Maximum gap near the Fermi level, distance to the site's neighbours, change in volume per atom and maximum atomic spin moment of point defects in crystals that contain silicon: calculated values

Below are 7 point defects in crystals that contain silicon. Their maximum gap near the Fermi level, distance to the site's neighbours, change in volume per atom and maximum atomic spin moment were computed at the PBE level with Quantum ESPRESSO.

```
crystal    crystal structure                      defect  max. gap near the Fermi level (eV)  mean distance to neighbours (Å)  change in volume (%)  max. spin moment of an atom (μB)
Si3N4                  I-43d                    8.33% Al                               3.928                             1.87                  1.56                             0.063
SiGeO4                    Cc                      25% Al                               3.845                             1.75                  4.06                             0.159
TiSiO4                    C2                     4.17% F                               3.830                             1.77                  1.25                             0.115
MgSiN2                Pna2_1                     12.5% B                               3.753                             1.62                 −1.99                             0.130
HfSi2SnO8              I-4m2                     12.5% B                               2.321                             1.50                 −0.94                             0.157
Si2GeN4                   P1  Sb-doped, cell of 28 atoms                               1.922                             2.07                  2.83                             0.215
SiGe5N8                   Pm   C-doped, cell of 28 atoms                               1.315                             1.90                  1.09                             0.434
```

Look at the column for the maximum gap near the Fermi level. Its largest entry, 3.928 eV, is that of Si3N4 with 8.33% Al. Its smallest entry, 1.315 eV, is that of C-doped SiGe5N8. There is a general trend between the maximum atomic spin moment and the maximum gap near the Fermi level. It is not strict, but a larger maximum atomic spin moment mostly means a smaller maximum gap near the Fermi level. SiGeO4 with 25% Al and MgSiN2 with 12.5% B run against this tendency. Although SiGeO4 with 25% Al has the larger maximum atomic spin moment (0.159 μB, compared with 0.130 μB for MgSiN2 with 12.5% B), its maximum gap near the Fermi level of 3.845 eV is larger than the 3.753 eV of MgSiN2 with 12.5% B.